# Calculated defect formation energy and maximum gap near the Fermi level of point defects in crystals that contain oxygen

The table below lists the defect formation energy and maximum gap near the Fermi level of 14 point defects in crystals that contain oxygen, calculated with PBEsol in Quantum ESPRESSO.

| crystal | crystal structure | defect | defect formation energy (eV) | max. gap near the Fermi level (eV) |
|---|---|---|---|---|
| AlHO2 | Pmn2_1 | O vacancy (site 2 of 2), cell of 31 atoms | 4.9 | 6.221 |
| SiO2 | P3_121 | O vacancy, cell of 26 atoms | 5.4 | 5.448 |
| Si2GeO6 | C2 | O vacancy (site 2 of 3), cell of 35 atoms | 5.4 | 4.293 |
| La2O3 | P-3m1 | La vacancy, cell of 29 atoms | 12.7 | 3.942 |
| ZrHfO4 | P2_1/c | Zr vacancy, cell of 35 atoms | 17.5 | 3.740 |
| La5YO9 | R3 | O vacancy (site 5 of 5), cell of 29 atoms | 6.5 | 3.141 |
| ScAlO3 | R3c | O vacancy, cell of 39 atoms | 6.6 | 2.561 |
| Mg2ZnO3 | Cc | O vacancy (site 3 of 3), cell of 35 atoms | 4.8 | 1.946 |
| SnO | – | O vacancy, sheet, cell of 35 atoms | 4.0 | 1.354 |
| SrBi2O6 | P-31m | O vacancy, cell of 26 atoms | 1.7 | 0.827 |
| MnH2O2 | – | Mn vacancy, sheet, cell of 34 atoms | -0.6 | 0.487 |
| K2NbSbO6 | Pmm2 | O vacancy (site 3 of 5), cell of 29 atoms | 4.4 | 0.447 |
| TiGe2SnO8 | Cmmm | O vacancy (next to 2 Ge and 1 Ti), cell of 23 atoms | 4.4 | 0.272 |
| Zn3CdO4 | P3m1 | Li interstitial, cell of 33 atoms | -1.3 | 0.200 |

- Start with the extremes: the maximum gap near the Fermi level is largest for the O vacancy in AlHO2, at 6.221 eV, and smallest for the Li interstitial in Zn3CdO4, at 0.200 eV.
- As a rule, the higher the defect formation energy, the larger the maximum gap near the Fermi level, though not without exceptions.
- The O vacancy in AlHO2 and the Zr vacancy in ZrHfO4 break the rule: the Zr vacancy in ZrHfO4 has a higher defect formation energy (17.5 eV against 4.9 eV) and still a smaller maximum gap near the Fermi level (3.740 eV against 6.221 eV).

The defect energies are for neutral defects, with atoms exchanged with the pure elements.